**Calculated maximum gap near the Fermi level and maximum atomic spin moment for point defects in crystals that contain nitrogen**

For 10 point defects in crystals that contain nitrogen, maximum gap near the Fermi level and maximum atomic spin moment were calculated with HSE06 in VASP 6.6.1. The table sums up what came out. Structural relaxation was done separately and earlier, with r2SCAN.

| crystal | crystal structure | defect | max. gap near the Fermi level (eV) | max. spin moment of an atom (μB) |
|---|---|---|---|---|
| BN | wurtzite | Cu-doped, cell of 48 atoms | 4.6 | 0.821 |
| AlN | zinc blende | Zn-doped, cell of 54 atoms | 3.7 | 0.136 |
| ZnN6 | C2 | Cl interstitial, cell of 29 atoms | 3.6 | 0.252 |
| AlGaB4N6 | Pm | N vacancy (site 3 of 6), cell of 23 atoms | 2.4 | 0.302 |
| GeN2 | Pa-3 | O-doped, cell of 24 atoms | 2.1 | 0.559 |
| ScInN2 | C2/m | Sc vacancy (site 1 of 2), cell of 23 atoms | 1.0 | 0.356 |
| Si2Ge3SnN8 | Pm | Ge vacancy (site 3 of 3), cell of 27 atoms | 0.7 | 0.629 |
| Sc3AlN4 | R-3m | Hg-doped, cell of 32 atoms | 0.7 | 0.107 |
| InN | wurtzite | Re-doped, cell of 48 atoms | 0.6 | 1.473 |
| Cu3N | ReO3 type | 11.1% Si | 0.3 | 0.160 |

For maximum gap near the Fermi level, the range runs from 0.3 eV for Cu3N with 11.1% Si up to 4.6 eV for Cu-doped BN. Knowing the maximum gap near the Fermi level of a crystal here tells you little about its maximum atomic spin moment.